For 10 films with (110) faces that contain arsenic, the electron affinity, mean nearest-neighbour distance and minimum direct gap were calculated with PBE in Quantum ESPRESSO and are given below.

| crystal | crystal structure | film | electron affinity (eV) | mean nearest-neighbour distance (Å) | minimum direct gap (eV) |
|---|---|---|---|---|---|
| Al3SbAs2(110) | – | 12 Å, Sb at the surface | 4.2 | 2.489 | 1.04 |
| Al3As2P(110) | – | 12 Å, P at the surface | 4.3 | 2.419 | 1.54 |
| In2SbAs(110) | – | 9 Å, As at the surface | 4.2 | 2.744 | 0.57 |
| Ga2SbAs(110) | – | 9 Å, As at the surface | 4.2 | 2.563 | 0.67 |
| InAs(110) | zinc blende | 6.6 Å | 4.4 | 2.669 | 0.82 |
| In2BiAs(110) | – | 10 Å, As at the surface | 4.4 | 2.777 | 0.16 |
| Ga2AsP(110) | Pmc2_1 | 6.9 Å | 3.8 | 2.362 | 1.40 |
| In2AsP(110) | – | 8 Å, As at the surface | 3.9 | 2.575 | 1.05 |
| Cd2As2O7(110) | C2/m | 11.1 Å | 5.4 | 1.825 | 2.01 |
| AlAs(110) | – | 12 Å, As at the surface | 4.3 | 2.464 | 1.62 |

Of all entries, the minimum direct gap is largest for Cd2As2O7(110), at 2.01 eV, and smallest for In2BiAs(110), at 0.16 eV. Across the table, the mean nearest-neighbour distance largely falls as the minimum direct gap rises. AlAs(110) has a larger minimum direct gap than Ga2AsP(110), 1.62 eV against 1.40 eV, but a larger mean nearest-neighbour distance, 2.464 Å against 2.362 Å. This runs against the trend. Splitting the table into the 4 crystals that contain indium and the rest gives mean minimum direct gaps of 0.65 eV and 1.38 eV.